The maximum gap near the Fermi level, distance to the site's neighbours and change in volume per atom of 15 point defects in crystals that contain oxygen were obtained from PBE calculations performed with the unnamed plane-wave code and are collected in the table.

| crystal | crystal structure | defect | max. gap near the Fermi level (eV) | mean distance to neighbours (Å) | change in volume (%) |
|---|---|---|---|---|---|
| Mg2Zn3O5 | R-3m | 16.7% Cu | 0.321 | 2.2696 | 0.3 |
| Ti2CoNiO6 | R3 | Fe-doped, cell of 40 atoms | 0.456 | 2.0878 | 0.1 |
| Li2PdO2 | Immm | 10% N | 0.457 | 2.0587 | 0.9 |
| SnO2 | Pbcn | Sb-doped, cell of 24 atoms | 0.543 | 2.0646 | 1.7 |
| Zn3CdO4 | Pm | Sn-doped, −1.5% biaxial strain in the (001) plane, cell of 32 atoms | 0.648 | 2.1067 | 1.1 |
| MgZnO2 | P3m1 | Cu-doped, cell of 48 atoms | 0.802 | 2.0088 | −0.1 |
| InGaZnO4 | R3m | F-doped, cell of 28 atoms | 0.828 | 2.3252 | 2.3 |
| Sr2VGaO6 | Fm-3m | Cl-doped, cell of 40 atoms | 1.070 | 2.6431 | 12.7 |
| Ga3InO6 | Cm | 8.33% Si | 1.618 | 1.6703 | 0.4 |
| KSbO3 | R-3 | Mo-doped, cell of 40 atoms | 2.044 | 1.9817 | −0.2 |
| NbAlO4 | C2/m | N-doped, cell of 48 atoms | 2.137 | 2.0737 | 0.4 |
| Sc2GaInO6 | Cm | Cl-doped, cell of 30 atoms | 2.449 | 2.2342 | 7.9 |
| ScInSiGeO7 | P1 | F-doped, cell of 33 atoms | 2.618 | 1.8252 | 2.4 |
| HfO2 | P2_1/c | Zr-doped, cell of 24 atoms | 3.949 | 2.1721 | 0.2 |
| Sc3GaO6 | R-3 | Zr-doped, cell of 40 atoms | 4.111 | 2.1281 | 0.9 |

Of all entries, Zr-doped Sc3GaO6 has the largest maximum gap near the Fermi level and Mg2Zn3O5 with 16.7% Cu the smallest, with 4.111 eV and 0.321 eV respectively. No clear relation between the change in volume per atom and the maximum gap near the Fermi level is apparent in this table. Averaged over the 3 crystals that contain scandium, the maximum gap near the Fermi level is 3.059 eV. For the remaining crystals, the average is 1.239 eV.